### Films with (001) faces: mean nearest-neighbour distance, work function, density of states near the Fermi level and surface energy

Mean nearest-neighbour distance, work function, density of states near the Fermi level and surface energy, calculated with PBEsol in Quantum ESPRESSO, for 12 films with (001) faces. Values are below.

```
crystal	crystal structure	film	mean nearest-neighbour distance (Å)	work function (eV)	DOS within 0.2 eV of the Fermi level (states/eV per atom)	surface energy (J/m²)
Pd(001)	fcc	5.9 Å	2.72	5.3	2.24	1.939
Ru(001)	fcc	16.9 Å	2.61	5.0	1.28	3.375
FeNi2(001)	P2/m	18.1 Å	2.44	5.1	0.98	2.491
W2MoSi6(001)	Fmmm	20.4 Å	2.55	4.4	0.31	2.560
MnB(001)	Pnma	6.1 Å	1.91	4.9	0.76	3.703
Sr2VO4(001)	I4/mmm	6.3 Å	2.11	1.8	0.40	0.687
IrO2(001)	rutile	4.7 Å	1.90	4.8	1.05	2.928
HfTi2N3(001)	Immm	13.7 Å	2.10	3.3	0.36	2.949
Co2P(001)	Pnma	6.5 Å	2.17	5.0	1.34	2.328
AlAs(001)	rock salt	13.1 Å	2.58	4.8	0.41	0.527
NbV2Si6(001)	C222	19.2 Å	2.48	4.3	0.60	2.464
SrRuO3(001)	Pnma	5.5 Å	2.02	4.3	0.84	1.142
```

Sorting by work function roughly sorts by density of states near the Fermi level too. A larger work function mostly goes with a higher density of states near the Fermi level. Compare AlAs(001) and SrRuO3(001). AlAs(001) has the larger work function, 4.8 eV against 4.3 eV. But its density of states near the Fermi level is lower, 0.41 states/eV per atom against 0.84 states/eV per atom. W2MoSi6(001) and Sr2VO4(001) are another exception. W2MoSi6(001) has the larger work function (4.4 eV against 1.8 eV), but its density of states near the Fermi level is lower (0.31 states/eV per atom against 0.40 states/eV per atom).